# Calculated effective electron mass and band gap of sheets that contain selenium

Using GPAW with local orbitals, the effective electron mass and band gap were calculated at the LDA level for 8 sheets that contain selenium, and the values are summarised in the following table. All calculations were carried out on structures relaxed beforehand with r2SCAN+D3(BJ).

```
crystal            form  electron mass (mₑ)  band gap (eV)
Mo2SeS3    single layer               0.470          1.547
GaIn3Se3S  single layer               0.201          1.379
Sn2SeS3        2 layers               0.349          0.921
Ga2TeSe        2 layers               0.139          0.864
W2TeSe2S       2 layers               0.445          0.732
SnSeS          3 layers               0.340          0.615
HfPtSe2S2  single layer               0.389          0.483
Hf2Se3S    single layer               0.323          0.482
```

Of the crystals considered, Mo2SeS3 has the largest effective electron mass, at 0.470 mₑ, whereas Ga2TeSe, at 0.139 mₑ, has the smallest. We find no evident correlation between the band gap and the effective electron mass across these crystals.